The table below gives the density and product of resistivity and mean free path for 14 crystals of three elements. All values were obtained from r2SCAN calculations carried out in the unnamed plane-wave code.

| crystal | structure | density (g/cm³) | resistivity × mean free path (×10⁻¹⁶ Ω m²) |
|---|---|---|---|
| AlCu2Pt | Heusler | 11.082 | 7.454 |
| V2GeC | C2/m | 6.439 | 7.787 |
| Zn2CuAg | P4/mmm | 8.987 | 8.209 |
| In2CuAg | P3m1 | 8.419 | 9.342 |
| Al2CuAg | Heusler | 6.374 | 9.442 |
| NbWC2 | Imm2 | 11.384 | 10.041 |
| Nb2CuIr | Pmm2 | 11.882 | 10.132 |
| HfTa2C3 | P-3m1 | 13.854 | 10.937 |
| TiAl4Mo | Amm2 | 4.559 | 13.792 |
| CuPd2Sb | P3m1 | 9.740 | 14.016 |
| W2SiC | Pmm2 | 12.949 | 14.856 |
| WGeC2 | R3m | 9.309 | 15.835 |
| NiW2B2 | Immm | 14.541 | 17.238 |
| ZrTi2C3 | P-3m1 | 5.547 | 25.142 |

The product of resistivity and mean free path and the density vary largely independently of one another in the present data. With a product of resistivity and mean free path of 25.142 ×10⁻¹⁶ Ω m², ZrTi2C3 stands at the upper end of the range, while AlCu2Pt, at 7.454 ×10⁻¹⁶ Ω m², marks the lower end. The 6 crystals that contain copper have a mean product of resistivity and mean free path of 9.766 ×10⁻¹⁶ Ω m², compared with 14.454 ×10⁻¹⁶ Ω m² for the remaining crystals. Although the product of resistivity and mean free path is almost identical for TiAl4Mo (13.792 ×10⁻¹⁶ Ω m²) and CuPd2Sb (14.016 ×10⁻¹⁶ Ω m²), the density differs markedly, at 4.559 g/cm³ and 9.740 g/cm³, respectively.